### Calculated density of states near the Fermi level and substitution energy of boron-doped crystals that contain carbon

The following table summarises calculated density of states near the Fermi level and substitution energy for 13 boron-doped crystals that contain carbon, obtained with LDA in VASP.

```
crystal	crystal structure	defect	DOS within 0.4 eV of the Fermi level (states/eV per atom)	substitution energy (eV)
WMoC2	P-3m1	B-doped, cell of 36 atoms	0.339	0.313
TiNb3Al2C2	P3m1	B-doped, cell of 32 atoms	0.352	0.522
TaNbCN	R3m	B-doped, cell of 28 atoms	0.316	0.170
VC	rock salt	B-doped, cell of 32 atoms	0.529	0.207
Hf3CN2	P-3m1	B-doped, cell of 24 atoms	0.255	1.125
SiC	I4/mmm	B-doped, +2% biaxial strain in the (001) plane, cell of 32 atoms	0.170	0.917
TaNb2CN2	C2	B-doped, +2.4% biaxial strain in the (100) plane, cell of 24 atoms	0.469	1.221
Ti5WC6	C2/m	B-doped, cell of 36 atoms	0.273	0.431
ZrVC2	P4/mmm	B-doped, cell of 32 atoms	0.414	-0.076
Ti2Nb2CN3	I4/mmm	B-doped, cell of 32 atoms	0.399	2.520
HfC	rock salt	B-doped, cell of 32 atoms	0.163	1.261
HfTaC2	P4/mmm	B-doped, cell of 32 atoms	0.242	0.338
Ti4VCrC4	C2/m	B-doped, cell of 30 atoms	0.555	0.693
```

Among all entries, the highest density of states near the Fermi level is found for B-doped Ti4VCrC4 and the lowest density of states near the Fermi level for B-doped HfC, with values of 0.555 states/eV per atom and 0.163 states/eV per atom respectively. No clear relation between the density of states near the Fermi level and the substitution energy is apparent in this table. Here the defects carry no charge, and each energy refers to exchange of atoms with the pure elements.